Calculated mean nearest-neighbour distance and Fermi velocity for crystals of space group R3m

Each of the 8 crystals of space group R3m in the table has its mean nearest-neighbour distance and Fermi velocity listed, as calculated with PBE in VASP 6.6.1.

| crystal | mean nearest-neighbour distance (Å) | mean Fermi velocity (×10⁵ m/s) |
|---|---|---|
| HgSnBi2 | 2.939 | 5.16 |
| CrCdTe2 | 2.751 | 3.32 |
| TiAl2Cu | 2.698 | 3.11 |
| CoCuAg2 | 2.638 | 4.17 |
| VGe2Sb | 2.612 | 2.39 |
| HfTaSiC | 2.350 | 4.27 |
| ZnRuP2 | 2.283 | 3.68 |
| LiTiO2 | 2.069 | 3.77 |

Of all entries, HgSnBi2 has the highest Fermi velocity (5.16 ×10⁵ m/s) and VGe2Sb the lowest Fermi velocity (2.39 ×10⁵ m/s). For these crystals, the Fermi velocity and the mean nearest-neighbour distance show no evident connection.